### Table of crystals that contain gallium with their product of resistivity and mean free path, bulk modulus, density of states near the Fermi level and elastic constant C44

The following table collects calculated product of resistivity and mean free path, bulk modulus, density of states near the Fermi level and elastic constant C44 for 7 crystals that contain gallium. We obtain them with PBEsol in the unnamed plane-wave code.

| crystal | resistivity × mean free path (×10⁻¹⁶ Ω m²) | bulk modulus (GPa) | DOS within 0.2 eV of the Fermi level (states/eV per atom) | C44 (GPa) |
|---|---|---|---|---|
| GaNi (CsCl type) | 7.0 | 176 | 0.43 | 94.9 |
| Ti2GaC (R-3m) | 15.8 | 148 | 0.34 | 87.1 |
| GaAgPtRu (F-43m) | 8.0 | 208 | 0.93 | 76.5 |
| TiGa2Ag (P4/mmm) | 13.8 | 121 | 0.44 | 64.7 |
| AlGa2Co2 (P-3m1) | 8.3 | 154 | 0.80 | 63.8 |
| GaAuPdSn (P3m1) | 9.7 | 111 | 0.42 | 52.9 |
| BaMgGa3 (I-4m2) | 20.1 | 48 | 0.36 | 45.5 |

Crystals with a larger product of resistivity and mean free path mostly have a lower density of states near the Fermi level. The tendency does not hold for AlGa2Co2 and GaNi. Although AlGa2Co2 has a larger product of resistivity and mean free path (8.3 ×10⁻¹⁶ Ω m² against 7.0 ×10⁻¹⁶ Ω m²), its density of states near the Fermi level is higher than that of GaNi (0.80 states/eV per atom against 0.43 states/eV per atom). The density of states near the Fermi level ranges from 0.34 states/eV per atom for Ti2GaC to 0.93 states/eV per atom for GaAgPtRu.